Point defects in crystals that contain hafnium: calculated gap between filled and empty levels and maximum shift of a host atom

The table gives the gap between filled and empty levels and maximum shift of a host atom of 13 point defects in crystals that contain hafnium, all of which I computed at the r2SCAN level using VASP.

```
crystal	crystal structure	defect	gap between filled and empty levels (eV)	max. shift of a host atom (Å)
ZrHf2GeO8	P2/m	Zr-on-Hf antisite, cell of 24 atoms	3.2	0.0
ZrHf2TiO8	Cmmm	Ti-on-Hf antisite, cell of 24 atoms	2.7	0.1
HfGe2SnO8	Cmm2	O vacancy (site 4 of 4), cell of 23 atoms	1.7	0.4
HfSiGeSnO8	I-4m2	O vacancy (3-fold site), cell of 23 atoms	1.6	0.4
HfTiO4	P2_1/m	O vacancy (next to 2 Hf and 1 Ti), cell of 23 atoms	0.9	0.1
Hf3Si3N8	C2	N vacancy (site 4 of 4), cell of 27 atoms	0.5	0.3
ZrHfTi2O8	P2	O vacancy (site 1 of 4), cell of 23 atoms	0.4	0.1
Hf3N4	I-43d	N vacancy, cell of 27 atoms	0.0	0.1
HfSi5N8	I-4	Li interstitial, cell of 29 atoms	0.0	0.3
HfPtSi	Pnma	Pt-on-Si antisite, cell of 24 atoms	0.0	0.2
Zr2HfS6	P-3m1	S vacancy (next to 3 S and 4 Zr), cell of 35 atoms	0.0	0.7
HfSiS	P4/nmm	Hf vacancy, cell of 23 atoms	0.0	0.1
HfPdSi	Pnma	Pd-on-Hf antisite, cell of 24 atoms	0.0	0.1
```

Within this table, the maximum shift of a host atom and the gap between filled and empty levels appear to be unrelated. The mean gap between filled and empty levels is 2.2 eV for the 3 crystals that contain germanium and 0.5 eV for those that do not.